# Crystals of the Cu3Au type that contain lithium: density, formation energy and lattice parameter a

The table below gives the calculated density, formation energy and lattice parameter a of 8 crystals of the Cu3Au type that contain lithium, obtained with PBE in Quantum ESPRESSO 7.5. Note on the columns: the mean atomic mass is taken from the formula, not calculated.

| crystal | mean atomic mass (u) | density (g/cm³) | formation energy (eV/atom) | a (Å) |
|---|---|---|---|---|
| CaLi3 | 15 | 0.93 | 0.0621 | 4.77 |
| Ca3Li | 32 | 1.41 | 0.0577 | 5.32 |
| LiAl3 | 22 | 2.24 | -0.1121 | 4.02 |
| Li3Cu | 21 | 2.31 | 0.0154 | 3.93 |
| Li3La | 40 | 2.43 | 0.2749 | 4.78 |
| Li3Cd | 33 | 2.97 | -0.1707 | 4.21 |
| LiCd3 | 86 | 6.88 | -0.1582 | 4.36 |
| LiPt3 | 148 | 16.91 | -0.4176 | 3.87 |

In most cases a crystal with a higher formation energy also has a larger lattice parameter a. Not every pair fits. Li3Cu has a formation energy of 0.0154 eV/atom and Li3Cd one of -0.1707 eV/atom, yet the lattice parameter a of Li3Cu (3.93 Å) is smaller than that of Li3Cd (4.21 Å). Li3La has the highest formation energy in the table (0.2749 eV/atom), and LiPt3 the lowest formation energy (-0.4176 eV/atom).